**Table of bulk modulus, density and Poisson's ratio for crystals of space group P1**

For 14 crystals of space group P1, bulk modulus, density and Poisson's ratio were calculated with MACE-MPA-0 using MACE 0.3.16. The results are listed below.

```
crystal      bulk modulus (GPa)  density (g/cm³)  Poisson's ratio
HfTi2Si3O12                  24              3.0            0.180
TiSiGeSnO8                   17              2.9            0.184
Na8TeSeO10                   52              3.6            0.227
TiSi2GeN4O2                  80              3.3            0.239
Ba4Si3GeO12                  52              4.4            0.274
HfSi2GeO8                   204              5.9            0.284
Ga5SbAs2N2                   60              5.6            0.291
LuTaO4                      149              9.1            0.310
La8SeS7O4                    72              5.3            0.311
CdSiGeSnO7                  134              5.2            0.325
PdPt3Bi3Sb5                  88             10.8            0.327
ZrHfV2S8                     88              4.8            0.343
Al3PdPt3Ge                  156             11.8            0.356
MgCd2HgS4                    50              4.7            0.365
```

Bulk modulus is highest for HfSi2GeO8 (204 GPa) and lowest for TiSiGeSnO8 (17 GPa). Density and bulk modulus tend to rise together: where density is higher, bulk modulus is usually higher.

Ga5SbAs2N2 and ZrHfV2S8 run against this tendency. Ga5SbAs2N2 has the higher density, 5.6 g/cm³ against 4.8 g/cm³, yet its bulk modulus is lower: 60 GPa against 88 GPa. The 3 entries that contain titanium have an average bulk modulus of 40 GPa, compared with 100 GPa for all other entries.

The calculations do not establish that all listed crystals can be made. Some exist only on paper.